**Defect formation energy, maximum gap near the Fermi level, outward shift of the neighbours and maximum shift of a host atom of point defects in crystals that contain phosphorus**

Ran 7 point defects in crystals that contain phosphorus in GPAW with PBEsol. The table lists the resulting defect formation energy, maximum gap near the Fermi level, outward shift of the neighbours and maximum shift of a host atom.

```
crystal,crystal structure,defect,defect formation energy (eV),max. gap near the Fermi level (eV),mean outward shift of neighbours (Å),max. shift of a host atom (Å)
MnP2O6,P-31m,"P vacancy, cell of 26 atoms",7.7,0.49,0.15,0.44
AlIn2SbP2,Imm2,"In-on-Al antisite, cell of 30 atoms",0.4,0.33,0.14,0.15
B6P,R-3m,"P-on-B antisite (next to 5 B and 1 P), cell of 28 atoms",4.6,1.40,0.11,0.40
BaSrPI,R3m,"Sr-on-Ba antisite, cell of 28 atoms",0.0,1.38,-0.04,0.11
Al3Tl3SbAs2P3,P31m,"As-on-Tl antisite (next to 1 As and 3 P), cell of 36 atoms",0.7,0.33,-0.06,0.12
B12AsP,R3m,"B-on-P antisite, cell of 56 atoms",4.3,2.23,-0.10,0.21
BP,Imm2,"B-on-P antisite, −1.2% biaxial strain in the (110) plane, cell of 32 atoms",4.0,0.78,-0.14,0.14
```

Crystals with a larger maximum shift of a host atom mostly have a higher defect formation energy too. Not without exceptions. One case that does not fit: the In-on-Al antisite in AlIn2SbP2 against the As-on-Tl antisite in Al3Tl3SbAs2P3. The maximum shift of a host atom of the In-on-Al antisite in AlIn2SbP2 is larger (0.15 Å against 0.12 Å). Its defect formation energy is lower (0.4 eV against 0.7 eV). Largest value of maximum shift of a host atom is for the P vacancy in MnP2O6 (0.44 Å). Smallest is for the Sr-on-Ba antisite in BaSrPI (0.11 Å). Only neutral defects are considered. Atoms are exchanged with the pure elements.